Below are the elastic constant C33, longitudinal speed of sound, transverse speed of sound and Poisson's ratio for 10 crystals of space group P4/mmm. I computed every value with MACE-MPA-0 in MACE 0.3.16.

| crystal | C33 (GPa) | longitudinal speed of sound (km/s) | transverse speed of sound (km/s) | Poisson's ratio |
|---|---|---|---|---|
| TaMoC2 | 722.1 | 7.4 | 4.01 | 0.29 |
| Co3Cu | 257.3 | 5.7 | 3.11 | 0.29 |
| SrCa2BiP | 61.6 | 3.1 | 1.36 | 0.38 |
| ZrVAl6 | 173.8 | 6.8 | 3.79 | 0.28 |
| Hf2VCo | 221.6 | 4.1 | 2.21 | 0.30 |
| GaInSb2 | 109.2 | 3.3 | 1.66 | 0.33 |
| ZrTaSi2 | 368.2 | 5.5 | 3.14 | 0.26 |
| CsMg4As2P | 33.4 | 3.5 | 2.10 | 0.23 |
| MnGe3TeSe3 | 145.2 | 4.3 | 2.40 | 0.27 |
| ZrHfPb2O6 | 307.3 | 5.5 | 3.00 | 0.29 |

Crystals with a higher longitudinal speed of sound mostly have a higher transverse speed of sound as well, though not in every case. I note Co3Cu as an exception. Against ZrTaSi2, it has the higher longitudinal speed of sound (5.7 km/s against 5.5 km/s), while its transverse speed of sound is lower (3.11 km/s against 3.14 km/s).

I get the lowest transverse speed of sound for SrCa2BiP (1.36 km/s) and the highest transverse speed of sound for TaMoC2 (4.01 km/s). Taking only the 3 crystals that contain zirconium, I get a mean transverse speed of sound of 3.31 km/s. The others give 2.41 km/s.